**Longitudinal speed of sound and Young's modulus across crystals that contain scandium**

We look at 8 crystals that contain scandium. Their longitudinal speed of sound and Young's modulus were calculated with PBEsol. The code was the unnamed code. Note on the mass column: it is taken from the formula, not from the calculations.

```
crystal	structure	longitudinal speed of sound (km/s)	Young's modulus (GPa)	mean atomic mass (u)
Sc3InN4	Pm-3m	8.42	342	38.21
ScIr2	cubic Laves	5.16	289	143.13
ScHO2	Pa-3	9.00	233	19.49
Sc2AlRu	P4/mmm	6.18	158	54.49
LuScF6	P2/m	5.37	113	41.74
Y2ScGaN4	Pm	6.05	108	43.56
YSc3Cu4	Im-3m	5.07	107	59.74
ScVPb2O6	Amm2	4.18	94	60.63
```

Sort the crystals by longitudinal speed of sound. The mean atomic mass then mostly falls along the list. So a higher longitudinal speed of sound tends to go with a lower mean atomic mass. Compare Sc2AlRu with LuScF6. Sc2AlRu has the higher longitudinal speed of sound: 6.18 km/s against 5.37 km/s. Its mean atomic mass is higher, though: 54.49 u against 41.74 u.

The longitudinal speed of sound of ScIr2 is 5.16 km/s. For YSc3Cu4, it is 5.07 km/s, nearly the same. But the mean atomic mass values are 143.13 u and 59.74 u. ScHO2 has the highest longitudinal speed of sound, at 9.00 km/s. ScVPb2O6 has the lowest, at 4.18 km/s.